For 9 crystals of space group I-4, the table gives the density, mean nearest-neighbour distance and band gap as calculated in VASP at the SG4 level. No calculation is needed for the mean atomic mass, since the formula determines it.

```
crystal      density (g/cm³)  mean nearest-neighbour distance (Å)  band gap (eV)  mean atomic mass (u)
InCu2BSe4                5.9                                2.223           0.61                    71
CuAgHgSnSe4              6.5                                2.469           0.00                   101
MgGa2SiAs4               4.4                                2.417           0.50                    61
Al2InAgTe4               5.7                                2.716           0.00                    98
LiAl2AgTe4               4.8                                2.650           1.82                    85
ZrZnCuAgSe4              5.6                                2.441           0.86                    80
NaAl2AgTe4               4.6                                2.685           1.47                    87
ZnCu2GeTe4               6.1                                2.554           0.00                    97
CdCu2GeTe4               6.1                                2.580           0.00                   103
```

CuAgHgSnSe4 has the highest density in the table, 6.5 g/cm³, and MgGa2SiAs4 has the lowest density, 4.4 g/cm³. Crystals with a larger band gap mostly have a lower density. The tendency does not hold for LiAl2AgTe4 and MgGa2SiAs4. Although LiAl2AgTe4 has a larger band gap (1.82 eV against 0.50 eV), its density of 4.8 g/cm³ is higher than the 4.4 g/cm³ of MgGa2SiAs4.